# Crystals with the Heusler structure: computed Fermi velocity and density of states near the Fermi level

We calculated the Fermi velocity and density of states near the Fermi level of 10 crystals with the Heusler structure. The method was PBEsol, and the program was FLEUR. The results are in the table. The geometries came from an earlier relaxation with PBE. The mean atomic mass in the table followed directly from each formula.

| crystal | mean Fermi velocity (×10⁵ m/s) | DOS within 0.2 eV of the Fermi level (states/eV per atom) | mean atomic mass (u) |
|---|---|---|---|
| MgCdAg2 | 13.5 | 0.273 | 88.1 |
| LuInAg2 | 7.7 | 0.360 | 126.4 |
| MgNi2Sn | 6.3 | 0.519 | 65.1 |
| MgInAg2 | 13.7 | 0.217 | 88.7 |
| LiCrRu2 | 3.5 | 0.817 | 65.3 |
| LuInAu2 | 9.0 | 0.419 | 170.9 |
| TiTaMo2 | 4.9 | 1.214 | 105.2 |
| Ti2MnOs | 4.2 | 0.670 | 85.2 |
| Zn2CuAu | 13.5 | 0.247 | 97.8 |
| LiAl2Co | 5.2 | 0.554 | 30.0 |

- The density of states near the Fermi level ranged from 0.217 states/eV per atom for MgInAg2 to 1.214 states/eV per atom for TiTaMo2.
- A higher density of states near the Fermi level generally went with a lower Fermi velocity. This was a tendency, not a strict rule.
- An exception appeared with LuInAu2. Its density of states near the Fermi level of 0.419 states/eV per atom exceeded the 0.360 states/eV per atom of LuInAg2. Its Fermi velocity of 9.0 ×10⁵ m/s was nonetheless higher than that of LuInAg2, which was 7.7 ×10⁵ m/s.
- Among the crystals that contain silver, 3 in all, the density of states near the Fermi level averaged 0.283 states/eV per atom. The remaining crystals averaged 0.634 states/eV per atom.